This table reports calculated volume per atom and formation energy for 16 crystals that contain tellurium. The calculations used PBEsol in VASP.

```
crystal,structure,volume per atom (Å³),formation energy (eV/atom)
Mg3CdTe4,P-4m2,33.6,-0.7091
CuSbTe2,P-4m2,32.0,0.1000
KAuTe,P6_3/mmc,30.7,-0.6261
ZnPb2Te3,P-3m1,29.6,-0.2661
Mg2TeSe,I-42d,29.5,-1.0098
In4Te3,R-3m,29.5,-0.2468
GeSn2Te3,P-3m1,29.3,-0.2138
Pb2TeS,Ima2,28.9,-0.2830
HfTe2,CdI2 type,28.6,-0.8135
SnPb3TeSe2S,Pmmm,28.4,-0.4616
In2TeS,Ima2,27.7,-0.3184
Mg4TeSeS2,Cm,25.8,-1.1860
Zn4Hg2TeSe5,P3m1,25.4,-0.4328
Zn4Te2SeS,Cm,24.3,-0.5185
Zr6GaTe2,P-62m,21.2,-0.6687
Zn3Te2S,I4/mmm,21.0,-0.2350
```

The formation energy ranges from -1.1860 eV/atom for Mg4TeSeS2 to 0.1000 eV/atom for CuSbTe2. Sorting the crystals by volume per atom does not produce any clear ordering in formation energy. For the 3 crystals that contain magnesium, the formation energy averages -0.9683 eV/atom. The other crystals average -0.3834 eV/atom. Although the volume per atom of Mg4TeSeS2 (25.8 Å³) is close to that of Zn4Hg2TeSe5 (25.4 Å³), the formation energy is -1.1860 eV/atom for Mg4TeSeS2 and -0.4328 eV/atom for Zn4Hg2TeSe5.